**Computed band gaps for crystals of three elements**

Listed below are 13 crystals of three elements together with their band gaps. These values were obtained from calculations with LDA performed in GPAW. The atomic positions and cell shapes were taken from an earlier relaxation with r2SCAN. The mean atomic mass given in the table was not a result of the calculations but followed directly from the chemical formula.

```
crystal           mean atomic mass (u)  band gap (eV)
MgBe2As2 (P-3m1)                 38.43          0.555
MgCdO2 (Pm)                      42.18          0.585
Ti3Si5C8 (P-4)                   23.76          0.950
AlW2Mo3 (Pm)                    113.75          0.000
Hg2TeS (Cm)                     140.21          0.000
ZrHfO4 (Pc)                      55.62          3.819
Cr6InSi (Pm-3)                   56.86          0.000
Si2Ge7Sn3 (Cm)                   76.73          0.000
ZrHf2C3 (P2_1/m)                 80.71          0.000
TaNbN2 (P-3m1)                   75.47          0.000
ZnGeO3 (R-3)                     37.20          2.370
HfTi3O8 (C222)                   37.51          2.211
Na2NiO2 (Immm)                   27.33          0.497
```

- The band gap and the mean atomic mass tended to move in opposite directions: where the band gap was larger, the mean atomic mass was usually lower.
- A comparison of ZrHfO4 and Na2NiO2 gave a contrary result: ZrHfO4 had a larger band gap (3.819 eV, against 0.497 eV for Na2NiO2), but its mean atomic mass was higher (55.62 u, against 27.33 u).
- A mean band gap of 1.896 eV was found for the 5 crystals that contain oxygen, and one of 0.188 eV for the rest.